The table below lists the change in volume per atom, substitution energy, density of states near the Fermi level and distance to the site's neighbours of 8 point defects in crystals that contain aluminium, all calculated with PBE in VASP.

| crystal | crystal structure | defect | change in volume (%) | substitution energy (eV) | DOS within 0.4 eV of the Fermi level (states/eV per atom) | mean distance to neighbours (Å) |
|---|---|---|---|---|---|---|
| Al6Re | Cmcm | Sn-doped, cell of 28 atoms | 1.7 | 1.1 | 0.26 | 2.9388 |
| Al3Ru2 | I4/mmm | Sn-doped, cell of 25 atoms | 1.9 | 1.2 | 0.28 | 2.8656 |
| Cr2Al | I4/mmm | Pb-doped, cell of 27 atoms | 2.6 | 2.6 | 0.80 | 2.8188 |
| NbAl2Ni | I-4m2 | Zn-doped, cell of 36 atoms | -0.2 | 0.6 | 0.81 | 2.7448 |
| AlCuPt2 | P4/mmm | Ge-doped, cell of 32 atoms | 0.4 | 1.6 | 0.22 | 2.7408 |
| Al5CuW2 | Cmmm | Li-doped, +1.6% biaxial strain in the (110) plane, cell of 32 atoms | 0.0 | 0.2 | 0.19 | 2.7408 |
| Al2Ir | P4/mmm | Fe-doped, cell of 24 atoms | -0.5 | 0.9 | 0.37 | 2.7287 |
| AlNi | CsCl type | In-doped, cell of 32 atoms | 2.0 | 1.6 | 0.45 | 2.6068 |

The substitution energy tends to follow the change in volume per atom, being higher for most crystals whose change in volume per atom is larger. Li-doped Al5CuW2 and Fe-doped Al2Ir run against this tendency. Although the change in volume per atom of Li-doped Al5CuW2 is larger, 0.0 % as against -0.5 %, its substitution energy (0.2 eV) is lower than that of Fe-doped Al2Ir (0.9 eV). The highest substitution energy in the table belongs to Pb-doped Cr2Al, at 2.6 eV, while Li-doped Al5CuW2 has the lowest, at 0.2 eV.